I ran 10 crystals of space group R-3m through SIESTA at the PBEsol level. The table gives their transverse speed of sound, maximum zone-centre phonon frequency without LO shift and effective electron mass.

```
crystal  transverse speed of sound (km/s)  max. phonon at Γ, no LO shift (cm⁻¹)  electron mass (mₑ)
LiAlO2                              5.731                                   725                 0.5
LiInO2                              3.147                                   480                 0.3
ZrSn3S8                             2.407                                   326                 0.4
CsCrS2                              2.781                                   313                 0.5
Mg2TeSe                             2.825                                   305                 0.2
Ca2PCl                              3.128                                   273                 0.5
KICl2                               1.298                                   254                 1.1
Ba2PBr                              1.972                                   219                 0.4
Ba2PI                               1.863                                   213                 0.5
RbLuTe2                             1.787                                   147                 0.4
```

For maximum zone-centre phonon frequency without LO shift, LiAlO2 is at the top with 725 cm⁻¹. RbLuTe2 is at the bottom with 147 cm⁻¹. If you sort by maximum zone-centre phonon frequency without LO shift, the transverse speed of sound mostly rises along with it. A higher maximum zone-centre phonon frequency without LO shift tends to mean a higher transverse speed of sound. ZrSn3S8 and Ca2PCl go against this. ZrSn3S8 has the higher maximum zone-centre phonon frequency without LO shift of the two (326 cm⁻¹ against 273 cm⁻¹), but its transverse speed of sound is lower: 2.407 km/s against 3.128 km/s.